For 6 crystals of space group P4_2/m, the lattice parameter a and density were calculated with PBEsol. The calculations were performed with the unnamed code, and the results are collected in the table. The mean atomic mass is not a calculated quantity. It follows directly from the chemical formula.

```
crystal     a (Å)  density (g/cm³)  mean atomic mass (u)
PdTe        7.147             8.21                117.01
BaSrZrTiO6  5.705             5.80                 46.00
PdS         6.404             6.82                 69.24
BaSrZrHfO6  5.811             6.97                 59.07
PdSe        6.713             7.91                 92.70
BaSrZrSnO6  5.795             6.34                 53.09
```

No crossing is found between the two rankings: the crystals appear in the same order whether sorted by mean atomic mass or by lattice parameter a. Descending the group in the series PdS 6.404 Å, PdSe 6.713 Å, PdTe 7.147 Å leads to a higher lattice parameter a at every step. The largest lattice parameter a in the table is found for PdTe, at 7.147 Å, and the smallest for BaSrZrTiO6, at 5.705 Å. From calculations of this kind it is not apparent whether all of these crystals can be made. Some of them exist only on paper.